**Values of quasiparticle mass enhancement and Sommerfeld coefficient calculated for crystals of two elements**

For 6 crystals of two elements, the quasiparticle mass enhancement and Sommerfeld coefficient given below were calculated with PBEsol+DMFT in w2dynamics. The crystal structures had been relaxed beforehand with rev-vdW-DF2. DMFT describes the paramagnet at 600 K.

```
crystal,structure,mass enhancement,Sommerfeld coefficient γ (mJ/(K²·mol of atoms))
VTe2,P6_3mc,1.889,5.179
VSe2,R3m,1.550,3.893
VSe2,CdI2 type,1.531,3.187
VS2,R3m,1.400,2.873
NbSe2,R3m,1.159,1.973
NbS2,R3m,1.145,1.678
```

Arranging the crystals by Sommerfeld coefficient reproduces their sequence by quasiparticle mass enhancement in full.